Calculated ionisation energy, band gap and electron affinity for single layers that contain oxygen

The following table covers 9 single layers that contain oxygen and gives their ionisation energy, band gap and electron affinity as calculated with r2SCAN in GPAW 26.7.0. Before these runs, PBEsol relaxes each crystal structure.

| crystal | ionisation energy (eV) | band gap (eV) | electron affinity (eV) |
|---|---|---|---|
| PbO | 4.9 | 3.11 | 1.784 |
| YBrO | 7.6 | 5.44 | 2.115 |
| SnO | 5.8 | 3.42 | 2.368 |
| GeO | 5.9 | 2.63 | 3.255 |
| TiGeO3 | 6.0 | 2.03 | 4.006 |
| BiBrO | 7.5 | 2.86 | 4.596 |
| InClO | 8.0 | 3.36 | 4.660 |
| WMoO4 | 6.8 | 1.29 | 5.497 |
| ZrMo2O8 | 9.2 | 3.67 | 5.523 |

Crystals with a larger electron affinity mostly have a higher ionisation energy as well. One exception is TiGeO3 compared with YBrO. Its electron affinity is larger (4.006 eV against 2.115 eV), while its ionisation energy is lower (6.0 eV against 7.6 eV). The ionisation energy ranges from 4.9 eV for PbO up to 9.2 eV for ZrMo2O8.